This table contains calculated ionisation energy, electron affinity and minimum direct gap for 7 films with (100) faces. Method: PBE. Program: CP2K 2026.2. Structures: relaxed with r2SCAN prior to the calculations reported here.

```
crystal         crystal structure    film  ionisation energy (eV)  electron affinity (eV)  minimum direct gap (eV)
SnO2(100)                  rutile  12.1 Å                   8.113                    6.71                     1.40
HfSiO4(100)               P-42_1m   6.7 Å                   7.755                    4.14                     3.61
BaClF(100)                 P4/nmm   4.3 Å                   7.238                    1.71                     5.62
NbSi2BiO8(100)              I-4m2   3.4 Å                   6.710                    5.52                     1.19
ZrO2(100)                P4_2/nmc  10.8 Å                   6.010                    2.47                     3.56
HfO2(100)                    C2/m  18.9 Å                   5.638                    2.14                     3.65
Mg4Zn3O7(100)                C2/m   9.5 Å                   4.341                    2.73                     2.45
```

NbSi2BiO8(100) has the smallest minimum direct gap in the table, at 1.19 eV. The largest minimum direct gap, 5.62 eV, is found for BaClF(100). Crystals with a larger electron affinity tend to have a smaller minimum direct gap. The tendency does not hold in every case. Compare SnO2(100) and NbSi2BiO8(100): the former has the larger electron affinity (6.71 eV against 5.52 eV), but its minimum direct gap is larger (1.40 eV against 1.19 eV).